Table of density, effective hole mass and band gap: crystals of four elements

Listed below are 7 crystals of four elements with their density, effective hole mass and band gap. All values were calculated with PBEsol, using VASP.

```
crystal             density (g/cm³)  hole mass (mₑ)  band gap (eV)
SiGe4SnN8 (C2/m)                6.4           0.784            1.5
Zr2HfTiO8 (Cmm2)                6.2           2.080            2.6
GaIn2B3N6 (Cm)                  6.1           0.598            1.4
Mg2CdPbF8 (I4/mmm)              5.8           2.557            3.7
Ba4Zr3HfS12 (P-1)               4.8           0.342            1.0
Al5GaSb5As (Pm)                 4.4           0.139            0.4
Be7HgTe2S6 (P3m1)               4.3           0.337            0.7
```

The effective hole mass ranges from 0.139 mₑ for Al5GaSb5As to 2.557 mₑ for Mg2CdPbF8. The order by effective hole mass and the order by band gap are identical, without exception.